### Crystals of space group P4/nmm that contain oxygen: formation energy and band gap

Below are the formation energy and band gap of 12 crystals of space group P4/nmm that contain oxygen, each obtained from a PBEsol calculation in GPAW 26.7.0.

```
crystal     formation energy (eV/atom)  band gap (eV)
CeZnSbO                        -1.6255           0.00
Na2InH4O4F                     -1.4917           3.19
LaNiAsO                        -1.9077           0.00
LaCuTeO                        -1.9146           1.09
HfWO4                          -2.4732           0.00
LaFePO                         -2.0107           0.00
Na2InH4IO4                     -1.3208           3.14
WMoO6                          -2.0683           0.00
VCuTeO                         -0.7840           0.00
CdCuO2                         -0.5305           0.00
ZnSbAsO                        -0.4988           0.00
MoO3                           -1.9552           0.00
```

Sorting by the band gap gives no recognizable order in the formation energy. Range of the formation energy: from -2.4732 eV/atom for HfWO4 to -0.4988 eV/atom for ZnSbAsO. The 3 crystals that contain copper have a mean formation energy of -1.0764 eV/atom, the others one of -1.7058 eV/atom.